**Calculated mean nearest-neighbour distance and surface energy of films that contain nickel**

Here are 12 films that contain nickel, each with its mean nearest-neighbour distance and surface energy as calculated using PET-MAD-S 1.6 in UPET.

```
crystal          crystal structure    film  mean nearest-neighbour distance (Å)  surface energy (J/m²)
Ni2AuBi(110)               Heusler   4.4 Å                                 2.58                  0.630
NiO2(110)                     I4/m  13.3 Å                                 1.84                  0.813
NiSb(10-10)              NiAs type  13.6 Å                                 2.54                  0.944
La2InNi2(100)               P4/mbm   3.8 Å                                 2.52                  1.015
NiSi2(111)                fluorite  15.6 Å                                 2.31                  1.271
LaNi2Ge2(100)               I4/mmm   6.2 Å                                 2.46                  1.373
Sc2Ni2Sn(100)               P4/mbm   7.0 Å                                 2.56                  1.621
LiNiO2(001)               I4_1/amd   6.2 Å                                 1.91                  1.623
CoNiGe2(010)                Pmc2_1  11.9 Å                                 2.30                  2.098
Al3CoNi2(10-10)              P-3m1  14.0 Å                                 2.41                  2.225
TiNiGe(100)                   Pnma  12.4 Å                                 2.38                  2.406
HfGaNi(10-10)                P-62m   5.9 Å                                 2.53                  2.414
```

Of all the crystals here, Ni2AuBi(110) has the largest mean nearest-neighbour distance, at 2.58 Å, and NiO2(110) the smallest mean nearest-neighbour distance, at 1.84 Å. As far as this table goes, the mean nearest-neighbour distance and the surface energy seem to be unrelated.